Calculated data: band gaps of 7 crystals of space group Pm that contain nitrogen. Method: SCAN. Program: VASP. Structures were relaxed with PBE before these calculations. The mean atomic mass is given for reference. It follows directly from the formula.

```
crystal     band gap (eV)  mean atomic mass (u)
ZrSi3Ge2N8            2.7                    31
Sc3AlN4               1.4                    27
AlGa3In4N8            0.8                    50
Si5GeN8               4.4                    23
In4As2PN              0.0                    82
Si2GeN4               4.0                    26
Zr3Si3N8              2.3                    34
```

A higher mean atomic mass mostly goes with a smaller band gap in this table. ZrSi3Ge2N8 goes against this: its mean atomic mass is higher than that of Sc3AlN4 (31 u against 27 u), yet its band gap is larger (2.7 eV against 1.4 eV). The largest band gap is that of Si5GeN8, at 4.4 eV. The smallest band gap is that of In4As2PN, at 0.0 eV.